The table lists the gap between filled and empty levels and defect formation energy of 12 oxygen interstitials, calculated with PBE in SIESTA 5.4.2.

| crystal | crystal structure | defect | gap between filled and empty levels (eV) | defect formation energy (eV) |
|---|---|---|---|---|
| Si | diamond | O interstitial, cell of 33 atoms | 0.59 | -2.177 |
| Si5Ge6Sn | Pm | O interstitial, cell of 25 atoms | 0.08 | -1.839 |
| MgCdS2 | P3m1 | O interstitial, cell of 37 atoms | 1.98 | -0.500 |
| ZnGeN2 | R-3m | O interstitial, cell of 29 atoms | 1.74 | 0.272 |
| La3YO6 | P3m1 | O interstitial, cell of 31 atoms | 3.67 | 0.560 |
| CaCN2 | R-3m | O interstitial, cell of 33 atoms | 2.71 | 0.681 |
| YTaO4 | P2/c | O interstitial, cell of 25 atoms | 3.80 | 1.143 |
| SiSn3O8 | Cmmm | O interstitial, cell of 25 atoms | 0.73 | 1.825 |
| Zr3PtS8 | R-3m | O interstitial, cell of 25 atoms | 0.00 | 2.012 |
| Na2SO4 | Fddd | O interstitial, cell of 29 atoms | 3.87 | 2.093 |
| SiO2 | P6_322 | O interstitial, cell of 37 atoms | 0.00 | 2.773 |
| Ga2O3 | C2/m | O interstitial, cell of 31 atoms | 1.67 | 5.240 |

The 4 crystals that contain silicon have a mean gap between filled and empty levels of 0.35 eV. For the others, the mean is 2.43 eV. In this table, the defect formation energy and the gap between filled and empty levels show no clear relation.